Below are calculated values of the mean nearest-neighbour distance and surface energy for 12 films that contain cobalt. The method is PET-OMat-S, and the program is UPET.

```
crystal          crystal structure    film  mean nearest-neighbour distance (Å)  surface energy (J/m²)
CoPdO2(11-20)                 R-3m   5.7 Å                               1.9153                    1.3
FeCo(001)                     P2/c   5.7 Å                               2.3562                    2.6
CoNiSiGe(010)               Pmc2_1  11.6 Å                               2.2873                    1.9
HfCoNiSi2(100)               I-4m2   5.5 Å                               2.3382                    2.2
CoNiRu(010)                 P2_1/m   6.4 Å                               2.4315                    2.5
CoNiPd2(110)                  Pmmm   8.5 Å                               2.5141                    1.5
Al2CoPtRu2(110)               P4mm   6.2 Å                               2.4851                    1.9
CoPtSi4(11-20)                R-3m   3.9 Å                               2.2965                    1.3
CoRh(10-11)                   R-3m   9.0 Å                               2.4898                    2.1
TiAl2CoPt2(010)               Amm2   5.8 Å                               2.4877                    1.8
CoPdSi2(001)                  P2_1   4.6 Å                               2.3441                    0.9
Co6Ru(001)                    C2/m   5.5 Å                               2.4062                    2.7
```

In this table, the mean nearest-neighbour distance and the surface energy show no clear relation. HfCoNiSi2(100) and CoPdSi2(001) have nearly the same mean nearest-neighbour distance, 2.3382 Å and 2.3441 Å. Their surface energy differs clearly, 2.2 J/m² against 0.9 J/m².